**Estimated Vickers hardness, transverse speed of sound and mean nearest-neighbour distance of crystals that contain silicon**

The estimated Vickers hardness, transverse speed of sound and mean nearest-neighbour distance shown here for 18 crystals that contain silicon were not measured but calculated, with PET-MAD-S 1.6 as implemented in UPET.

```
crystal	structure	estimated Vickers hardness (GPa)	transverse speed of sound (km/s)	mean nearest-neighbour distance (Å)
Si5Sn7	Pm	4.40	2.5	2.55
Si7Sn5	Cm	5.33	2.9	2.47
Si5Sn3	P-43m	5.50	3.0	2.47
Si10GeSn5	P2	5.78	3.1	2.46
Si9Ge2Sn	Fmm2	5.94	3.5	2.38
Si3Ge7	Cm	6.55	3.1	2.41
Si4Ge5Sn2C	Cm	6.58	3.0	2.31
Si3Ge5	P-43m	6.78	3.2	2.41
Si5Ge5Sn2C2	R3m	7.21	3.2	2.25
Si7Sn	I-42m	7.28	4.0	2.39
Si12GeSn	R3m	7.48	4.1	2.37
Si3Ge	C2/m	7.89	4.1	2.37
Si4Ge3C	P-43m	9.93	4.1	2.14
Si3GeSn2N8	Pm	11.39	4.0	1.80
Si7Ge3C4	R3m	11.53	4.4	2.00
SiGe5N8	I-4	17.73	4.6	1.80
Si7SnC8	Pm	24.16	6.4	1.90
SiGeC6	P-4m2	37.95	7.6	1.70
```

The transverse speed of sound ranged from 2.5 km/s for Si5Sn7 to 7.6 km/s for SiGeC6. In most cases, a higher estimated Vickers hardness was accompanied by a higher transverse speed of sound. This did not hold for Si3GeSn2N8 and Si12GeSn. The estimated Vickers hardness of Si3GeSn2N8, 11.39 GPa, exceeded that of Si12GeSn, 7.48 GPa, but the transverse speed of sound of Si3GeSn2N8 was lower, at 4.0 km/s against 4.1 km/s. The tendency was also broken by Si4Ge5Sn2C, whose estimated Vickers hardness of 6.58 GPa was higher than the 5.78 GPa of Si10GeSn5, even though its transverse speed of sound was lower, at 3.0 km/s compared with 3.1 km/s for Si10GeSn5.